# Crystals with the wurtzite structure: lattice parameter c and band gap

Below are calculated values of lattice parameter c and band gap for 7 crystals with the wurtzite structure. The calculations used RPBE+D3 in GPAW 26.7.0.

| crystal | c (Å) | band gap (eV) |
|---|---|---|
| ZnS | 6.24 | 2.36 |
| AlAs | 6.62 | 1.82 |
| ZnTe | 7.10 | 1.37 |
| CdTe | 7.58 | 0.85 |
| InP | 6.87 | 0.70 |
| HgTe | 7.65 | 0.00 |
| InSb | 7.63 | 0.00 |

Crystals with a larger band gap mostly have a smaller lattice parameter c. The tendency has exceptions. ZnTe has a larger band gap than InP, at 1.37 eV against 0.70 eV. Yet its lattice parameter c is larger, at 7.10 Å against 6.87 Å. ZnTe 1.37 eV, CdTe 0.85 eV, HgTe 0.00 eV: one element is replaced by the one below it in the same group. The band gap goes down every time.